For 10 crystals that contain caesium, we calculated the Debye temperature and elastic constant C13 with SevenNet-0, using SevenNet 0.13.0. The results are collected in the following table. The mean atomic mass in the table is not a calculated result. It follows directly from the formula.

| crystal | elastic Debye temperature (K) | mean atomic mass (u) | C13 (GPa) |
|---|---|---|---|
| Cs2BaV4O12 (P4/mmm) | 242.67 | 42 | 25.36 |
| CsNaBeF4 (P6_3) | 222.17 | 34 | 15.14 |
| Cs2SnPbF6 (P4/mmm) | 207.69 | 71 | 24.00 |
| Cs2Sc2SO3 (R-3m) | 190.15 | 54 | 31.96 |
| CsRbCl2O6 (R3m) | 155.16 | 39 | 10.24 |
| Cs2TiPCl (P-6m2) | 142.03 | 76 | 5.78 |
| CsMgBr3 (R-3m) | 141.25 | 79 | 8.43 |
| Cs2Sn2BrCl5 (I4/mmm) | 140.84 | 76 | 10.58 |
| Cs2ClF (R-3m) | 137.61 | 80 | 11.81 |
| Cs4TiGeCl12 (R-3m) | 97.69 | 60 | 7.03 |

In most cases, the crystal with the higher elastic constant C13 also has the higher Debye temperature. This does not hold for Cs2ClF and Cs2TiPCl. The elastic constant C13 of Cs2ClF is higher (11.81 GPa against 5.78 GPa), but its Debye temperature of 137.61 K is lower than the 142.03 K of Cs2TiPCl. Averaged over the 5 crystals that contain chlorine, the elastic constant C13 is 9.09 GPa. For the remaining crystals the mean is 20.98 GPa. Looking at the elastic constant C13 column, the values range from 5.78 GPa for Cs2TiPCl up to 31.96 GPa for Cs2Sc2SO3.